For each of 10 crystals of two elements, the table gives the maximum zone-centre phonon frequency without LO shift, entropy at 298 K and basal-plane thermal expansion coefficient at 300 K as calculated with PET-OMAD-S in UPET 0.3.1.

| crystal | max. phonon at Γ, no LO shift (cm⁻¹) | entropy at 298 K (J/(K·mol of atoms)) | basal-plane thermal expansion coefficient at 300 K (×10⁻⁶/K) |
|---|---|---|---|
| AlF3 (R-3c) | 686 | 18 | 33 |
| CrSi2 (P6_222) | 467 | 18 | 9 |
| ZrO2 (P4_2/nmc) | 632 | 19 | 9 |
| LaC2 (I4/mmm) | 1610 | 26 | 25 |
| Si3Sn (R3m) | 453 | 26 | 3 |
| BePd2 (I4/mmm) | 450 | 28 | 11 |
| PtRu2 (CdI2 type) | 262 | 32 | 8 |
| Ga3Ni2 (P-3m1) | 269 | 33 | 16 |
| LiI (wurtzite) | 297 | 43 | 42 |
| Hg2Pt (P4/mmm) | 165 | 51 | 14 |

The table shows a broad inverse relation between maximum zone-centre phonon frequency without LO shift and entropy at 298 K: a higher maximum zone-centre phonon frequency without LO shift usually accompanies a lower entropy at 298 K. Counter to this, LaC2 combines a higher maximum zone-centre phonon frequency without LO shift than CrSi2 (1610 cm⁻¹ against 467 cm⁻¹) with a higher entropy at 298 K (26 J/(K·mol of atoms) against 18 J/(K·mol of atoms)). LiI and PtRu2 also depart from the tendency. LiI has the higher maximum zone-centre phonon frequency without LO shift (297 cm⁻¹ against 262 cm⁻¹), but its entropy at 298 K, 43 J/(K·mol of atoms), is higher than that of PtRu2, 32 J/(K·mol of atoms). The maximum zone-centre phonon frequency without LO shift ranges from 165 cm⁻¹ for Hg2Pt to 1610 cm⁻¹ for LaC2.